### Table of minimum optical phonon frequency and band gap for crystals of space group P-42m

The table lists the minimum optical phonon frequency and band gap of 6 crystals of space group P-42m, calculated with LDA in GPAW.

| crystal | min. optical phonon at Γ (cm⁻¹) | band gap (eV) |
|---|---|---|
| Si6SnPb | 55.1 | 0.000 |
| In4SbAs2P | 47.6 | 0.000 |
| Al4SbAs2P | 81.7 | 0.555 |
| Ga4SbAs2P | 66.9 | 0.172 |
| AlGaIn2Sb4 | 38.9 | 0.145 |
| Al4SbAsP2 | 83.5 | 0.498 |

Where the band gap was larger, the minimum optical phonon frequency was usually higher too. A counterexample was AlGaIn2Sb4 compared with Si6SnPb. Its band gap of 0.145 eV exceeded the 0.000 eV of Si6SnPb, but its minimum optical phonon frequency of 38.9 cm⁻¹ was lower than the 55.1 cm⁻¹ of Si6SnPb. The mean band gap was 0.399 eV for the 3 crystals that contain aluminium, against 0.057 eV for the rest. The band gap decreased steadily along Al4SbAs2P 0.555 eV, Ga4SbAs2P 0.172 eV, In4SbAs2P 0.000 eV, where only one element changed down its group. LDA usually gives band gaps below the measured ones. Some of these crystals exist only on paper, and the calculations did not show whether all of them can be made.